## Point defects in crystals that contain silicon: distance to the site's neighbours and maximum gap near the Fermi level

With PBEsol in the unnamed code, the distance to the site's neighbours and maximum gap near the Fermi level were calculated for 7 point defects in crystals that contain silicon. The table collects the results.

```
crystal,crystal structure,defect,mean distance to neighbours (Å),max. gap near the Fermi level (eV)
Si,C2/m,6.25% Al,2.4450,0.25
Zn2SiO4,I-42d,"B-doped, cell of 42 atoms",1.5152,2.57
SiC,zinc blende,"Mg-doped, cell of 54 atoms",2.0982,0.71
MgSiO3,R-3,"In-doped, cell of 40 atoms",2.0962,4.76
ZnSiP2,I-42d,"Ge-doped, cell of 32 atoms",2.3217,1.16
SiO2,P3_221,"Yb-doped, cell of 27 atoms",2.0509,4.91
Zr3SiGe2N8,Imm2,"Bi-doped, cell of 28 atoms",2.3337,0.62
```

Sorting by distance to the site's neighbours brings out a trend: the maximum gap near the Fermi level is mostly smaller where the distance to the site's neighbours is larger, even if not in every case. Not every pair follows this. In-doped MgSiO3 has a larger distance to the site's neighbours than B-doped Zn2SiO4, 2.0962 Å against 1.5152 Å, yet its maximum gap near the Fermi level is larger: 4.76 eV against 2.57 eV. Averaged over the 3 crystals that contain oxygen, the distance to the site's neighbours is 1.8874 Å, against 2.2996 Å for the rest.